### Shear modulus and maximum zone-centre phonon frequency without LO shift of crystals that contain copper

Listed below are the shear modulus and maximum zone-centre phonon frequency without LO shift of 9 crystals that contain copper. All values were calculated with PET-OMat-S using UPET 0.3.1.

```
crystal                shear modulus (GPa)  max. phonon at Γ, no LO shift (cm⁻¹)
Co3Cu (R-3m)                            81                                 268.9
Ni3Cu5Pt2 (C2/m)                        71                                 259.2
Al4Ni3Cu2Ir (P3m1)                      47                                 380.2
Cu6PtAs (Fm-3m)                         46                                 228.4
Sc2V2CoCu (P4/mmm)                      41                                 238.6
TiCu3 (Fm-3m)                           37                                 263.9
CdCuSb (half-Heusler)                   26                                 142.6
Cu3Pb (Pmmn)                            18                                 210.8
CuAgSn2 (P-6m2)                         16                                 200.2
```

Among the crystals listed, the maximum zone-centre phonon frequency without LO shift is highest for Al4Ni3Cu2Ir at 380.2 cm⁻¹ and lowest for CdCuSb at 142.6 cm⁻¹. The maximum zone-centre phonon frequency without LO shift mostly increases along with the shear modulus. This does not hold for Cu6PtAs and TiCu3. The shear modulus of Cu6PtAs is higher, 46 GPa against 37 GPa, while its maximum zone-centre phonon frequency without LO shift is lower, 228.4 cm⁻¹ against 263.9 cm⁻¹.